**Calculated mean nearest-neighbour distance and surface energy of films with (10-10) faces**

The following table holds calculated mean nearest-neighbour distance and surface energy for 17 films with (10-10) faces. UPET 0.3.1 was used with PET-OMAD-S for all of them.

| crystal | crystal structure | film | mean nearest-neighbour distance (Å) | surface energy (J/m²) |
|---|---|---|---|---|
| BN(10-10) | wurtzite | 8.9 Å | 1.496 | 2.271 |
| LiAuF6(10-10) | R-3 | 4.3 Å | 1.825 | 0.483 |
| AlN(10-10) | wurtzite | 16.2 Å | 1.859 | 2.265 |
| InCuO2(10-10) | R-3m | 4.8 Å | 1.867 | 1.452 |
| ZnO(10-10) | wurtzite | 11.4 Å | 1.917 | 0.988 |
| WN(10-10) | wurtzite | 7.6 Å | 1.981 | 1.547 |
| WC(10-10) | wurtzite | 10.8 Å | 2.009 | 1.817 |
| Hf2CN(10-10) | P-3m1 | 8.2 Å | 2.222 | 2.335 |
| NiAs(10-10) | NiAs type | 9.5 Å | 2.366 | 0.916 |
| TiS(10-10) | NiAs type | 8.3 Å | 2.375 | 1.079 |
| TaCo2(10-10) | P6_3/mmc | 8.1 Å | 2.409 | 2.834 |
| AlAs(10-10) | wurtzite | 13.9 Å | 2.431 | 0.696 |
| ZnHgSe2(10-10) | P6_3mc | 11.0 Å | 2.456 | 0.280 |
| WMoSi2(10-10) | P-3m1 | 10.7 Å | 2.464 | 2.293 |
| Pd2Ge(10-10) | P-62m | 5.8 Å | 2.486 | 1.498 |
| AuPd2Te6(10-10) | P-31m | 12.3 Å | 2.647 | 0.737 |
| YMgGa(10-10) | P-62m | 6.2 Å | 2.793 | 1.258 |

The mean nearest-neighbour distance ranges from 1.496 Å for BN(10-10) to 2.793 Å for YMgGa(10-10). For these crystals, knowing the mean nearest-neighbour distance does not help to guess the surface energy. Compare AlAs(10-10) with WMoSi2(10-10). The mean nearest-neighbour distance is almost equal, 2.431 Å against 2.464 Å. The surface energy is not, 0.696 J/m² against 2.293 J/m².